**Table of minimum optical phonon frequency and elastic constant C13 for crystals that contain gallium**

We ran PET-OMat-S calculations in UPET 0.3.1 on 15 crystals that contain gallium, and the table shows the resulting minimum optical phonon frequency and elastic constant C13.

```
crystal             min. optical phonon at Γ (cm⁻¹)  C13 (GPa)
Al3GaFeNi3 (P4mm)                             107.9        141
Mn6GaGe (P4/mmm)                              128.6        127
CaGaNi2Si (I4mm)                              108.0         83
LuGa2Pt (P4/mmm)                               60.7         69
Ga3InAsN3 (P3m1)                               59.4         67
Ti4GaBiC2 (P-6m2)                              63.7         60
AlGa2In2P5 (I-4m2)                             57.6         52
AlGa4P3N2 (R3m)                                58.3         51
Zn2GaNi (P4/mmm)                               40.9         51
GaIn2SbAs2 (I-4m2)                             41.3         37
Ga5As4P (R3m)                                  43.2         29
Lu6AlGaC2 (P4/mmm)                             58.4         29
AlGaIn2Sb4 (R3m)                               28.0         23
GaTlBi2 (P3m1)                                 18.3         18
Al4Ga3As2N5 (R3m)                              29.0          5
```

Of all the crystals in the table, Mn6GaGe has the highest minimum optical phonon frequency at 128.6 cm⁻¹, while GaTlBi2 has the lowest at 18.3 cm⁻¹. On the whole, the elastic constant C13 follows the minimum optical phonon frequency: where the minimum optical phonon frequency is higher, the elastic constant C13 tends to be higher too.

One exception to this is Lu6AlGaC2, which has a higher minimum optical phonon frequency than Zn2GaNi (58.4 cm⁻¹ against 40.9 cm⁻¹), yet its elastic constant C13 of 29 GPa is lower than the 51 GPa of Zn2GaNi. Averaged over the 3 crystals that contain nickel, the minimum optical phonon frequency is 85.6 cm⁻¹, compared with 53.9 cm⁻¹ for the rest. Al3GaFeNi3 and CaGaNi2Si have nearly the same minimum optical phonon frequency, 107.9 cm⁻¹ and 108.0 cm⁻¹, yet their elastic constant C13 differs clearly, at 141 GPa and 83 GPa.